Distance to the site's neighbours, substitution energy and change in volume per atom for a set of point defects in crystals that contain indium

Listed here are distance to the site's neighbours, substitution energy and change in volume per atom for 11 point defects in crystals that contain indium. They were obtained from calculations with the unnamed plane-wave code at the rVV10 level.

```
crystal    crystal structure                      defect  mean distance to neighbours (Å)  substitution energy (eV)  change in volume (%)
GaIn3Se3S               P3m1  Pb-doped, cell of 32 atoms                            2.893                     1.138                 2.371
ScInTe3               Cmc2_1   Y-doped, cell of 30 atoms                            3.101                    -0.475                 1.431
Zn2In2S5                 R3m  Br-doped, cell of 36 atoms                            2.467                     0.281                 2.168
HfIn2Se3              P2_1/m  Zn-doped, cell of 24 atoms                            3.158                     0.922                -2.140
In2Te3                  R-3m  Sc-doped, cell of 35 atoms                            2.975                    -1.993                 0.329
InSbTe2S                 R3m   P-doped, cell of 35 atoms                            2.649                     0.739                -1.461
In3Se4                  R-3m   S-doped, cell of 28 atoms                            2.602                    -0.251                -0.744
InSbS                   C2/m   O-doped, cell of 36 atoms                            2.178                    -0.988                -1.085
In3Te4                  R-3m  Zn-doped, cell of 28 atoms                            2.977                     0.356                -1.691
InSe                     R3m  Cu-doped, cell of 28 atoms                            2.766                     2.768                -3.453
Zn3In2Te6               P3m1  Cd-doped, cell of 33 atoms                            2.856                    -0.174                -0.239
```

Within this set, the distance to the site's neighbours does not follow the substitution energy in any evident way. Zn-doped HfIn2Se3 has the largest distance to the site's neighbours in this set (3.158 Å). The smallest value is that of O-doped InSbS (2.178 Å). A mean distance to the site's neighbours of 2.547 Å is found for the 4 crystals that contain sulfur, and one of 2.919 Å for the rest.

All defects are treated as neutral, with energies for atoms exchanged with the pure elements.